Below you'll find surface energy and mean nearest-neighbour distance of 11 films with (010) faces, as calculated with EAM in LAMMPS 22 Jul 2025.

| crystal | crystal structure | film | surface energy (J/m²) | mean nearest-neighbour distance (Å) |
|---|---|---|---|---|
| TaMo(010) | Cmmm | 14.0 Å | 2.2 | 2.7545 |
| WMo3(010) | Cmmm | 4.5 Å | 2.3 | 2.6888 |
| AgW2(010) | Fmmm | 11.1 Å | 1.9 | 2.7342 |
| Al3Ni(010) | C2/m | 8.3 Å | 1.4 | 2.5702 |
| NiCu5(010) | C2/m | 5.4 Å | 1.6 | 2.5179 |
| WMo2(010) | Cmmm | 13.2 Å | 2.5 | 2.7162 |
| TiW3(010) | Cmmm | 9.0 Å | 2.2 | 2.7405 |
| Al3Ag(010) | C2/m | 5.9 Å | 1.1 | 2.7657 |
| TaW(010) | P2/m | 6.8 Å | 2.3 | 2.7510 |
| W3Mo(010) | P2_1/m | 6.7 Å | 2.5 | 2.7145 |
| WMo(010) | Cmmm | 13.4 Å | 2.4 | 2.7195 |

Averaged over the 7 crystals that contain tungsten, the surface energy is 2.3 J/m², compared with 1.6 J/m² for the rest. No clear trend links surface energy to mean nearest-neighbour distance in this set.